### Crystals that contain iron and their computed net spin moment per atom and volume per atom

I calculated the net spin moment per atom and volume per atom of 10 crystals that contain iron with PBE, using VASP, and put the results in the table below. The mean atomic mass isn't a calculated result. It follows directly from the formula. Volumes from PBE are usually slightly too large, and the densities slightly too low as a result.

```
crystal,structure,mean atomic mass (u),net moment per atom (μB),volume per atom (Å³)
MgFeO2,R-3m,28.0,1.000,9.7
FeNi2SbO6,R3,39.1,0.500,10.4
Fe2RuBC,Pnnm,47.1,0.752,9.2
V4Mn3Fe5,P6_3/mmc,54.0,0.085,11.7
Fe3Co,P4/mmm,56.6,2.316,11.5
CrGaFeCu,P4mm,60.3,0.000,13.1
Cr6Fe8Ni8As7,I-42m,60.4,0.000,12.6
FeRh3AsP2,Pnma,71.6,0.000,14.0
Ba8FeRh4,Pm-3m,120.5,0.000,34.9
Y4Fe3Bi8,P-4m2,146.3,0.142,26.2
```

In general, the volume per atom goes down as the net spin moment per atom goes up. Where the net spin moment per atom is larger, the volume per atom tends to be smaller. I'd point to Y4Fe3Bi8 and Cr6Fe8Ni8As7 as one exception. The net spin moment per atom is 0.142 μB for Y4Fe3Bi8 and 0.000 μB for Cr6Fe8Ni8As7, while the volume per atom is 26.2 Å³ for Y4Fe3Bi8 and 12.6 Å³ for Cr6Fe8Ni8As7, so the volume per atom of Y4Fe3Bi8 is larger despite its larger net spin moment per atom.